Formation energy, density and mean nearest-neighbour distance for a set of crystals that contain platinum

For 14 crystals that contain platinum, the formation energy, density and mean nearest-neighbour distance were calculated with LDA, using the unnamed plane-wave code, and are given below. Unlike the other columns, the mean atomic mass followed directly from the chemical formula. These calculations did not establish that all of the crystals can be made. Some of them have been described only on paper.

| crystal | structure | formation energy (eV/atom) | density (g/cm³) | mean atomic mass (u) | mean nearest-neighbour distance (Å) |
|---|---|---|---|---|---|
| Ni4PtRuSi6 | I-42m | −0.36 | 7.41 | 58 | 2.301 |
| Fe3NiPtRu | P3m1 | 0.10 | 12.30 | 87 | 2.380 |
| PtSnSe2S2 | P2/m | −0.48 | 7.12 | 89 | 2.453 |
| Pt2Mo2TeSe4S3 | P3m1 | −0.37 | 8.07 | 93 | 2.472 |
| NiPtSi | half-Heusler | −0.23 | 11.22 | 94 | 2.384 |
| CoNiPt2Si2 | R-3m | −0.24 | 11.18 | 94 | 2.414 |
| Cu3Pt | P2/m | −0.08 | 13.35 | 96 | 2.479 |
| PtGeAs | half-Heusler | −0.28 | 10.54 | 114 | 2.598 |
| ZnPt2Se3 | P-3m1 | −0.39 | 10.31 | 115 | 2.473 |
| PtSe2 | CdI2 type | −0.43 | 10.15 | 118 | 2.501 |
| HgPt2Se3 | P-3m1 | −0.38 | 11.41 | 138 | 2.505 |
| CoPt2 | I4/mmm | −0.07 | 18.63 | 150 | 2.574 |
| Au2PdPt | P-6m2 | 0.01 | 18.61 | 174 | 2.764 |
| AuPt | R-3m | 0.03 | 20.87 | 196 | 2.788 |

- The largest mean nearest-neighbour distance in the table, 2.788 Å, was found for AuPt. The smallest, 2.301 Å, was found for Ni4PtRuSi6.
- Where the mean nearest-neighbour distance was larger, the mean atomic mass was usually higher too.
- One counterexample was PtSnSe2S2, whose mean nearest-neighbour distance of 2.453 Å was larger than that of NiPtSi, at 2.384 Å. Its mean atomic mass, 89 u, was nevertheless lower than the 94 u found for NiPtSi.
- A further exception was found for PtGeAs and PtSe2: PtGeAs had the larger mean nearest-neighbour distance (2.598 Å against 2.501 Å), yet its mean atomic mass was lower than that of PtSe2 (114 u against 118 u).